**Crystals that contain bromine: calculated Poisson's ratio and band gap**

The following table contains calculated values of the Poisson's ratio and band gap for 11 crystals that contain bromine. The calculations were performed in SIESTA 5.4.2 with LDA.

| crystal | structure | Poisson's ratio | band gap (eV) |
|---|---|---|---|
| Zn2AsBr | P3m1 | 0.3678 | 0.0 |
| Zn2PBr | P3m1 | 0.3480 | 0.0 |
| Sn2SbBr | P-6m2 | 0.3219 | 0.0 |
| Ba2LiBrO6 | Fm-3m | 0.2578 | 0.2 |
| Ba2NaBrO6 | Fm-3m | 0.2413 | 0.5 |
| CuBr | zinc blende | 0.4201 | 0.9 |
| Cu4Br3Cl | P-43m | 0.4242 | 1.0 |
| Mg4AsBr5 | P-62m | 0.3904 | 1.9 |
| Mg4AsBr4Cl | P-6 | 0.3835 | 2.0 |
| MgBr2 | CdI2 type | 0.2611 | 4.3 |
| MgBr2 | R-3m | 0.2780 | 4.3 |

Comparing Poisson's ratio with band gap across the table does not reveal a consistent trend. A close match in Poisson's ratio does not imply a close match in band gap. The Poisson's ratio of Ba2LiBrO6 is 0.2578 and that of MgBr2 (CdI2 type) is 0.2611, while the corresponding band gaps are 0.2 eV and 4.3 eV.